### Change in volume per atom and distance to the site's neighbours for point defects in crystals that contain mercury

10 point defects in crystals that contain mercury, each with its change in volume per atom and distance to the site's neighbours. The numbers come from my PBEsol calculations in the unnamed code.

| crystal | crystal structure | defect | change in volume (%) | mean distance to neighbours (Å) |
|---|---|---|---|---|
| InHgPSe | R3m | 7.69% Ga | −0.91 | 2.4122 |
| HgSe | zinc blende | Au-doped, cell of 32 atoms | −1.15 | 2.5434 |
| Zn5HgSeS5 | P3m1 | Cl-doped, cell of 48 atoms | 1.43 | 2.5532 |
| Cd5HgSeS5 | P31m | 20% As | 1.68 | 2.5728 |
| Ba2CuHgS4 | P4/mmm | Bi-doped, cell of 32 atoms | −2.44 | 2.5813 |
| GaHgSbTe | R3m | 12.5% Se | −1.09 | 2.6554 |
| Cd4Hg2SeS5 | Cm | Cl-doped, cell of 36 atoms | 1.87 | 2.8270 |
| Cu2HgSiTe4 | I-42m | Sb-doped, cell of 40 atoms | 2.09 | 2.8490 |
| CdHg2Se2S | Cmc2_1 | Cl-doped, cell of 36 atoms | 1.82 | 2.8503 |
| ZnHg3Se2S2 | Pmm2 | I-doped, cell of 32 atoms | 3.19 | 3.0183 |

The distance to the site's neighbours and the change in volume per atom tend to rise together in this table. Bi-doped Ba2CuHgS4 and InHgPSe with 7.69% Ga go against this. Bi-doped Ba2CuHgS4 has the larger distance to the site's neighbours (2.5813 Å against 2.4122 Å), yet its change in volume per atom is smaller: −2.44 % against −0.91 %. Averaged over the 3 crystals that contain cadmium, the change in volume per atom is 1.79 %. For the others it is 0.16 %. I-doped ZnHg3Se2S2 has the largest change in volume per atom in the table, 3.19 %. Bi-doped Ba2CuHgS4 has the smallest, −2.44 %. Cd5HgSeS5 with 20% As and Bi-doped Ba2CuHgS4 have nearly the same distance to the site's neighbours, 2.5728 Å and 2.5813 Å, but clearly different changes in volume per atom: 1.68 % and −2.44 %.